Crystals of space group C2/m that contain sulfur: band gaps

Listed are 6 crystals of space group C2/m that contain sulfur with their band gaps, as calculated with rev-vdW-DF2 in CP2K. All structures are those obtained by prior relaxation with PBEsol. The column for mean atomic mass reflects the formula alone, not the calculations.

| crystal | mean atomic mass (u) | band gap (eV) |
|---|---|---|
| Cd6Te3Se2S | 104 | 0.0 |
| Ge6Te3Se2S | 84 | 0.2 |
| Na2LiY3S6 | 43 | 2.2 |
| Pb6Te3Se2S | 151 | 0.4 |
| Sn6Te3Se2S | 107 | 0.0 |
| V2SeS | 53 | 0.0 |

Along Ge6Te3Se2S 0.2 eV, Sn6Te3Se2S 0.0 eV, Pb6Te3Se2S 0.4 eV, with one element descending its group, the band gap shows no uniform trend. Band gap and mean atomic mass are not clearly related in these crystals.